**Calculated minimum direct gap and effective hole mass for crystals of three elements**

Calculations with TASK in VASP supplied the minimum direct gap and effective hole mass shown for the 12 crystals of three elements in this table. The crystal structures used here had been relaxed beforehand with PBEsol.

| crystal | structure | minimum direct gap (eV) | hole mass (mₑ) |
|---|---|---|---|
| Tl3BiSe3 | R3m | 1.55 | 0.4 |
| Hf2TeN2 | Immm | 1.65 | 0.7 |
| NaGaS2 | I-42d | 4.62 | 0.8 |
| B3AsP2 | Pmm2 | 1.49 | 0.2 |
| AgGaS2 | I-42d | 2.30 | 0.6 |
| RbNbS3 | Amm2 | 1.56 | 0.6 |
| KTlO | C2/m | 3.19 | 1.8 |
| CsNbS3 | Amm2 | 2.16 | 0.9 |
| LiAgS | half-Heusler | 1.77 | 0.4 |
| Hf2SeN2 | Immm | 2.90 | 0.5 |
| GaCuS2 | I-42d | 1.93 | 0.6 |
| GaAuS2 | I-42d | 0.91 | 0.4 |

There is a broad tendency for the effective hole mass to follow the minimum direct gap, so that a larger minimum direct gap mostly comes with a larger effective hole mass. Among the crystals that break the pattern are Hf2SeN2 and Hf2TeN2, where a larger minimum direct gap for Hf2SeN2 (2.90 eV against 1.65 eV) goes with a smaller effective hole mass (0.5 mₑ against 0.7 mₑ). Of the crystals in the table, NaGaS2 has the largest minimum direct gap, at 4.62 eV, and GaAuS2 has the smallest, at 0.91 eV.